Calculated work function and density of states near the Fermi level of films that contain tellurium

The 9 films that contain tellurium in the table are listed with their work function and density of states near the Fermi level. These were obtained from calculations with LDA in CP2K 2026.2. Before these calculations, the structures were relaxed with PBEsol.

| crystal | crystal structure | film | work function (eV) | DOS within 0.2 eV of the Fermi level (states/eV per atom) |
|---|---|---|---|---|
| CdPbTe2(11-20) | R-3m | 6.6 Å | 4.81 | 0.291 |
| CrTe(10-10) | NiAs type | 7.0 Å | 4.60 | 0.457 |
| Cr2SbTe(11-20) | P-6m2 | 6.0 Å | 4.47 | 0.573 |
| Sb2Te3(100) | Immm | 8.6 Å | 4.69 | 0.492 |
| ZnCrTe2(11-20) | R-3m | 5.9 Å | 4.48 | 0.499 |
| Ag2Te(010) | P2_1/c | 8.8 Å | 4.91 | 0.097 |
| Tl2SnPbTe4(100) | C2/m | 14.8 Å | 4.38 | 0.365 |
| MnCrTe2(11-20) | P-3m1 | 8.2 Å | 4.36 | 0.551 |
| GeSb2Te4(10-11) | R-3m | 11.0 Å | 4.56 | 0.271 |

A larger work function generally goes with a lower density of states near the Fermi level. Sb2Te3(100) and Tl2SnPbTe4(100) run against this tendency. Sb2Te3(100) has the larger work function, 4.69 eV against 4.38 eV, but its density of states near the Fermi level, 0.492 states/eV per atom, is higher than the 0.365 states/eV per atom of Tl2SnPbTe4(100).